**Birefringence, elastic constant C12 and minimum direct gap of crystals of two elements**

Using VASP at the PBE+D3(BJ) level, the birefringence, elastic constant C12 and minimum direct gap were computed for 10 crystals of two elements, and the table below reports them.

```
crystal            birefringence, extraordinary less ordinary index  C12 (GPa)  minimum direct gap (eV)
CsCl (CsCl type)                                             0.0000       7.84                      5.2
CsH (CsCl type)                                              0.0000      −1.24                      2.7
CsF (CsCl type)                                              0.0000       4.32                      6.1
CsBr (CsCl type)                                             0.0000       7.23                      4.5
GaN (zinc blende)                                            0.0000     138.26                      1.7
MgCl2 (CdI2 type)                                           −0.0743      18.73                      5.6
MgBr2 (CdI2 type)                                           −0.0920      16.46                      4.4
MgI2 (CdI2 type)                                            −0.1153      13.81                      3.8
PI3 (R-3)                                                   −0.3163       4.22                      2.0
AsI3 (R-3)                                                  −0.4551       8.56                      2.0
```

- Sorting the table by birefringence does not bring the elastic constant C12 into any recognisable order.
- Among all entries, GaN shows the highest elastic constant C12 and CsH the lowest elastic constant C12, with values of 138.26 GPa and −1.24 GPa respectively.
- With one element stepping down its group through MgCl2 18.73 GPa, MgBr2 16.46 GPa, MgI2 13.81 GPa, the elastic constant C12 falls from each member to the next.